Here I have collected density, Drude plasma energy and elastic constant C33 for 16 crystals of two elements. All values were calculated with PBEsol, using VASP.

| crystal | structure | density (g/cm³) | Drude plasma energy (eV) | C33 (GPa) |
|---|---|---|---|---|
| NbMo2 | CdI2 type | 9.879 | 8.145 | 341 |
| CrP2 | P6/mmm | 5.033 | 7.803 | 117 |
| LiAg | CsCl type | 6.342 | 7.657 | 101 |
| InAg5 | P-62m | 10.458 | 7.623 | 179 |
| Ta2Nb3 | R-3m | 12.126 | 7.372 | 266 |
| ZnPd | P4/mmm | 10.385 | 7.255 | 190 |
| NiSb | NiAs type | 8.899 | 6.390 | 203 |
| Al3Ni | P-6m2 | 4.070 | 6.389 | 198 |
| LiPd | WC type | 6.982 | 6.332 | 138 |
| ScAu2 | I4/mmm | 13.628 | 4.581 | 258 |
| NbPd3 | I4/mmm | 11.447 | 4.484 | 330 |
| InNi3 | I4/mmm | 9.678 | 4.333 | 207 |
| Ti3Pd2 | I4/mmm | 7.596 | 3.711 | 182 |
| Ta2Si | I4/mcm | 13.633 | 3.373 | 354 |
| Ti3Ni2 | P-3m1 | 5.856 | 3.324 | 181 |
| Ca2N | R-3m | 2.242 | 2.682 | 56 |

The elastic constant C33 is highest for Ta2Si, with 354 GPa, and lowest for Ca2N, with 56 GPa. Broadly, a higher elastic constant C33 comes with a higher density in this table, although the pattern is not strict. For NiSb and InAg5 the order is different: NiSb has the higher elastic constant C33 (203 GPa versus 179 GPa), while its density (8.899 g/cm³) is lower than that of InAg5 (10.458 g/cm³). InAg5 and Ti3Ni2 have nearly the same elastic constant C33 (179 GPa and 181 GPa), but their densities differ clearly, 10.458 g/cm³ against 5.856 g/cm³. For the 3 entries that contain niobium, the mean elastic constant C33 is 312 GPa. The remaining entries give 182 GPa.